I computed the volume per atom and density for 11 crystals of two elements with PBE, using VASP 6.6.1, and collect the results in the following table. The mean atomic mass is not a result of my calculations. It follows directly from the formula.

```
crystal,structure,volume per atom (Å³),mean atomic mass (u),density (g/cm³)
Ca7Se,Fm-3m,37.6,44.9,1.98
Si15Ge,F-43m,20.6,30.9,2.48
K2Sb,I4/mmm,39.4,66.7,2.81
Sc5S,P-6m2,22.9,42.8,3.10
KI2,P6/mmm,46.0,97.6,3.52
Si3As,R-3m,16.9,39.8,3.90
Sc4Mo,P-3m1,22.5,55.2,4.07
SiAs3,P-3m1,19.5,63.2,5.38
CuP,CsCl type,13.8,47.3,5.71
RuB3,Fm-3m,8.3,33.4,6.65
Li5Ta3,Im-3m,15.3,72.2,7.83
```

- The volume per atom ranges from 8.3 Å³ for RuB3 up to 46.0 Å³ for KI2.
- In most cases, the crystal with the larger volume per atom has the lower density.
- The tendency does not hold for KI2 and Si15Ge: although the volume per atom of KI2 (46.0 Å³) is larger than that of Si15Ge (20.6 Å³), the density of KI2 (3.52 g/cm³) is higher than that of Si15Ge (2.48 g/cm³).
- KI2 is denser than Si15Ge although it has the larger volume per atom, because its atoms are heavier on average: 97.6 u against 30.9 u.